**Density of states near the Fermi level, mean nearest-neighbour distance, net spin moment per atom and surface energy across a set of films with (0001) faces that contain nickel**

The table below gives the density of states near the Fermi level, mean nearest-neighbour distance, net spin moment per atom and surface energy of 6 films with (0001) faces that contain nickel, calculated with PBEsol in VASP 6.6.1.

```
crystal        crystal structure    film  DOS within 0.2 eV of the Fermi level (states/eV per atom)  mean nearest-neighbour distance (Å)  net moment per atom (μB)  surface energy (J/m²)
Ni(0001)                     hcp  18.1 Å                                                      1.990                                2.438                       0.6                  2.208
Co2Ni(0001)            CdI2 type   6.0 Å                                                      1.373                                2.433                       1.3                  2.685
CoNi2(0001)            CdI2 type   6.0 Å                                                      1.417                                2.418                       1.1                  2.168
CoNi3(0001)             P6_3/mmc   6.0 Å                                                      1.501                                2.416                       1.0                  2.273
Fe3Ni2(0001)                R-3m  12.1 Å                                                      1.270                                2.344                       1.9                  2.603
MgNi4S6(0001)                R-3   5.3 Å                                                      0.885                                2.254                       0.1                  1.035
```

In most cases, going to a crystal with a higher surface energy also brings a larger net spin moment per atom. Ni(0001) and CoNi2(0001) run against this: Ni(0001) has the higher surface energy (2.208 J/m² against 2.168 J/m²), yet its net spin moment per atom is smaller (0.6 μB against 1.1 μB).